## Density, elastic constant C44 and elastic constant C13 of crystals that contain calcium

All values of density, elastic constant C44 and elastic constant C13 in this table come from MACE-MPA-0 calculations performed with MACE on 15 crystals that contain calcium.

```
crystal             density (g/cm³)  C44 (GPa)  C13 (GPa)
CaGe2Sn2 (P-3m1)              5.224      19.50      26.76
BaCa2PbSe (P4/mmm)            4.325       6.57       4.56
CaAlCuSb2 (P3m1)              4.689      13.03      26.60
CaZrSeO2 (P4/mmm)             4.212      25.19      35.26
CaMg4Mn (P-6m2)               2.133       6.12      16.17
CaMgTi2P4 (P4/mmm)            3.271      35.89      36.72
CaTiTeO2 (P4/mmm)             4.500       3.67       8.27
CaLaPO (R-3m)                 4.151      49.89      50.86
CaCoNiAs2 (I-4m2)             6.158      29.27      49.14
CaZnCdS3 (P3m1)               3.352       1.33      31.40
CaPbO2 (P-6m2)                7.165      19.47      46.14
CaGeBP (P4/nmm)               3.452      17.23      26.63
CaEuTi2O6 (P4/mmm)            5.299      97.03     106.13
Ca2TaAlO6 (P4/mmm)            5.355      78.56     102.85
SrCaO2 (P-3m1)                4.165      28.77      23.65
```

The lowest elastic constant C44 is found for CaZnCdS3 (1.33 GPa), the highest elastic constant C44 for CaEuTi2O6 (97.03 GPa). There is a general tendency for the elastic constant C13 to be higher where the elastic constant C44 is higher. This does not hold for SrCaO2 compared with CaZnCdS3. With a higher elastic constant C44, 28.77 GPa versus 1.33 GPa, SrCaO2 nonetheless has a lower elastic constant C13, 23.65 GPa versus 31.40 GPa. Averaged over the 7 entries that contain oxygen, the elastic constant C44 is 43.23 GPa, whereas the remaining crystals average 16.12 GPa.

Some of these crystals exist only on paper, and calculations of this kind cannot show whether all of them can be made.